### Effective hole mass and band gap of crystals that contain indium, calculated values

The following table gives the effective hole mass and band gap for 8 crystals that contain indium. These values come from TASK calculations carried out in VASP. All structures used here were relaxed beforehand with PBEsol.

```
crystal         structure  hole mass (mₑ)  band gap (eV)
AlGa3In2Sb3As3         P1            0.12           0.62
Al2Ga3InSb3As3         P1            0.16           0.76
GaInHgTe4             I-4            0.23           1.50
MnGaInTe4             I-4            0.26           1.13
Al3In2As4P           Imm2            0.27           2.28
GaInCdTe4             I-4            0.27           1.86
MgGaInTe4             I-4            0.32           1.97
CaGaInTe4             I-4            0.51           1.51
```

A larger band gap is, in most cases, accompanied by a larger effective hole mass. The trend does not hold for Al3In2As4P and CaGaInTe4. Although the band gap of Al3In2As4P is larger (2.28 eV compared with 1.51 eV), its effective hole mass is smaller, at 0.27 mₑ against 0.51 mₑ.